## Worked example: densities of states near the Fermi level of crystals of four elements

For this exercise we calculated the densities of states near the Fermi level of 14 crystals of four elements with PBEsol, using Quantum ESPRESSO 7.5, and collected the results in the table. Mind that the mean atomic mass was not calculated in the same sense as the other columns: it is fixed by the chemical formula.

```json
[
  {"crystal": "NiPtSiGe", "structure": "P4mm", "mean atomic mass (u)": 89, "DOS within 0.2 eV of the Fermi level (states/eV per atom)": 0.271},
  {"crystal": "GaB4Sb2N3", "structure": "R3m", "mean atomic mass (u)": 40, "DOS within 0.2 eV of the Fermi level (states/eV per atom)": 0.210},
  {"crystal": "AgAuPdSn", "structure": "Pm", "mean atomic mass (u)": 132, "DOS within 0.2 eV of the Fermi level (states/eV per atom)": 0.385},
  {"crystal": "AlBSbAs", "structure": "P3m1", "mean atomic mass (u)": 59, "DOS within 0.2 eV of the Fermi level (states/eV per atom)": 0.253},
  {"crystal": "La2MgBiO6", "structure": "R-3", "mean atomic mass (u)": 61, "DOS within 0.2 eV of the Fermi level (states/eV per atom)": 0.443},
  {"crystal": "CuAgPdSn", "structure": "Pm", "mean atomic mass (u)": 99, "DOS within 0.2 eV of the Fermi level (states/eV per atom)": 0.355},
  {"crystal": "BaCuPbO4", "structure": "I4mm", "mean atomic mass (u)": 67, "DOS within 0.2 eV of the Fermi level (states/eV per atom)": 0.378},
  {"crystal": "AlB2P2N", "structure": "Imm2", "mean atomic mass (u)": 21, "DOS within 0.2 eV of the Fermi level (states/eV per atom)": 0.130},
  {"crystal": "CoNiSiGe", "structure": "P2_1/m", "mean atomic mass (u)": 55, "DOS within 0.2 eV of the Fermi level (states/eV per atom)": 0.367},
  {"crystal": "Ga4InSb4As", "structure": "R3m", "mean atomic mass (u)": 96, "DOS within 0.2 eV of the Fermi level (states/eV per atom)": 0.054},
  {"crystal": "Ta2V2CrN5", "structure": "P3m1", "mean atomic mass (u)": 59, "DOS within 0.2 eV of the Fermi level (states/eV per atom)": 0.241},
  {"crystal": "Ti2CdSiO6", "structure": "P-3m1", "mean atomic mass (u)": 33, "DOS within 0.2 eV of the Fermi level (states/eV per atom)": 0.362},
  {"crystal": "Ba2ZrHfAs4", "structure": "P4mm", "mean atomic mass (u)": 106, "DOS within 0.2 eV of the Fermi level (states/eV per atom)": 0.068},
  {"crystal": "Cd4SnTe4Se", "structure": "R3m", "mean atomic mass (u)": 116, "DOS within 0.2 eV of the Fermi level (states/eV per atom)": 0.177}
]
```

Knowing the density of states near the Fermi level of a crystal here tells us little about its mean atomic mass. With a density of states near the Fermi level of 0.355 states/eV per atom and 0.362 states/eV per atom, CuAgPdSn and Ti2CdSiO6 are almost alike in this respect. Their mean atomic mass is not: 99 u against 33 u. If we take only the 3 crystals that contain arsenic, we find a mean density of states near the Fermi level of 0.125 states/eV per atom, compared with 0.302 states/eV per atom for all others.